# The change in volume per atom and distance to the site's neighbours of strontium-doped crystals

For 9 strontium-doped crystals we have calculated the change in volume per atom and distance to the site's neighbours with LDA, using VASP, and the results are collected in the following table.

| crystal | crystal structure | defect | change in volume (%) | mean distance to neighbours (Å) |
|---|---|---|---|---|
| Ba3W2O9 | R-3c | Sr-doped, cell of 28 atoms | -1.6 | 2.839 |
| Ba2CaIrO6 | Fm-3m | Sr-doped, cell of 30 atoms | -0.9 | 2.891 |
| LaY3Se4 | Pm-3m | Sr-doped, cell of 32 atoms | 0.1 | 2.857 |
| LaPd2Sb2 | P4/nmm | Sr-doped, cell of 30 atoms | 0.3 | 3.541 |
| KLaTi2O6 | P4/mmm | Sr-doped, cell of 40 atoms | 0.3 | 2.756 |
| NaGe3P3 | Pmc2_1 | Sr-doped, cell of 28 atoms | 1.1 | 3.058 |
| LaNdH6 | R-3m | Sr-doped, cell of 32 atoms | 1.2 | 2.391 |
| RbKCl2 | P4/mmm | Sr-doped, cell of 32 atoms | 2.4 | 2.894 |
| CaMg3O8 | R-3 | Sr-doped, cell of 48 atoms | 2.8 | 2.415 |

Setting the change in volume per atom beside the distance to the site's neighbours, we see no recognizable trend in the values of this table. The change in volume per atom ranges from -1.6 % for Sr-doped Ba3W2O9 up to 2.8 % for Sr-doped CaMg3O8.